The table lists band gaps for 15 crystals with the wurtzite structure, calculated with PBEsol in VASP. The calculations use structures relaxed previously with PBE. The mean atomic mass is given by the formula rather than calculated.

| crystal | mean atomic mass (u) | band gap (eV) |
|---|---|---|
| CdSe | 96 | 0.43 |
| WN | 99 | 0.00 |
| LiCl | 21 | 5.72 |
| ZnSe | 72 | 1.09 |
| AlN | 20 | 3.95 |
| SiGe | 50 | 0.29 |
| CuCl | 49 | 0.46 |
| ZnS | 49 | 1.95 |
| SiC | 20 | 2.15 |
| BN | 12 | 4.98 |
| CdS | 72 | 0.97 |
| MgTe | 76 | 2.25 |
| GaP | 50 | 1.20 |
| InSb | 118 | 0.00 |
| InN | 64 | 0.00 |

In this table, a higher mean atomic mass usually comes with a smaller band gap. An exception: MgTe has a higher mean atomic mass than CuCl (76 u against 49 u), yet its band gap is larger (2.25 eV against 0.46 eV).